None of the values in this table are measured. The maximum shift of a host atom and gap between filled and empty levels of these 9 point defects in crystals that contain zinc come from LDA calculations carried out in Quantum ESPRESSO.

| crystal | crystal structure | defect | max. shift of a host atom (Å) | gap between filled and empty levels (eV) |
|---|---|---|---|---|
| ZnS | zinc blende | Zn interstitial, cell of 33 atoms | 0.23 | 0.7 |
| ZnCd3S4 | Cm | Li interstitial, cell of 33 atoms | 0.14 | 0.0 |
| Zn3CdO4 | P3m1 | Zn-on-Cd antisite, cell of 32 atoms | 0.24 | 0.3 |
| InGaZnO4 | R3m | Ga-on-Zn antisite, cell of 28 atoms | 0.09 | 0.0 |
| MgZnO2 | R-3m | F interstitial, cell of 29 atoms | 1.51 | 0.8 |
| ZnCdO2 | P-4m2 | Zn interstitial, cell of 33 atoms | 0.21 | 0.0 |
| MgZn4CdO6 | P3m1 | O vacancy (site 1 of 6), cell of 35 atoms | 0.32 | 1.1 |
| Mg2ZnO3 | P-3m1 | O vacancy (next to 6 Mg), +1.2% biaxial strain in the (0001) plane, cell of 23 atoms | 0.02 | 1.1 |
| MgZn3Cd2O6 | P3m1 | Zn vacancy (site 1 of 3), cell of 35 atoms | 0.37 | 0.0 |

If we sort the table by maximum shift of a host atom, the F interstitial in MgZnO2 comes out on top with 1.51 Å and the O vacancy in Mg2ZnO3 at the bottom with 0.02 Å. Knowing the maximum shift of a host atom of a crystal here tells you little about its gap between filled and empty levels.